## Results of a calculation of density of states near the Fermi level and maximum atomic spin moment for cobalt-doped crystals

We calculated the density of states near the Fermi level and maximum atomic spin moment of 10 cobalt-doped crystals with r2SCAN as implemented in the unnamed code, and the table that follows reports the values obtained. The geometries entering the calculations had been obtained earlier by relaxation with PBEsol.

| crystal | crystal structure | defect | DOS within 0.4 eV of the Fermi level (states/eV per atom) | max. spin moment of an atom (μB) |
|---|---|---|---|---|
| FeNi6Pt | Fm-3m | Co-doped, cell of 32 atoms | 0.799 | 3.3 |
| Ni7Au | Fm-3m | Co-doped, cell of 32 atoms | 1.129 | 2.0 |
| MnFe2NiB2 | Fmm2 | Co-doped, cell of 36 atoms | 0.505 | 2.6 |
| Ni5Pd | C2/m | Co-doped, cell of 36 atoms | 1.108 | 2.0 |
| Fe3C | Pnma | Co-doped, cell of 32 atoms | 0.552 | 2.3 |
| Fe | bcc | Co-doped, cell of 32 atoms | 0.671 | 2.7 |
| MnAlFeAu | F-43m | Co-doped, cell of 32 atoms | 0.522 | 3.4 |
| FeNi3B4 | Pm | Co-doped, cell of 32 atoms | 0.324 | 1.6 |
| TiAs | NiAs type | Co-doped, −0.8% biaxial strain in the (0001) plane, cell of 36 atoms | 0.665 | 1.5 |
| FeGe | P2_13 | Co-doped, cell of 32 atoms | 0.685 | 1.8 |

The calculated density of states near the Fermi level reaches its largest value for Co-doped Ni7Au, namely 1.129 states/eV per atom, and its smallest for Co-doped FeNi3B4, namely 0.324 states/eV per atom. Comparing the density of states near the Fermi level with the maximum atomic spin moment, we find no consistent pattern in these data. For Co-doped Fe the density of states near the Fermi level is 0.671 states/eV per atom and for Co-doped TiAs it is 0.665 states/eV per atom, so the two hardly differ, yet the maximum atomic spin moment amounts to 2.7 μB in the first case and 1.5 μB in the second. For the 7 crystals that contain iron, the mean density of states near the Fermi level is 0.580 states/eV per atom, and for all other crystals in the table it is 0.967 states/eV per atom.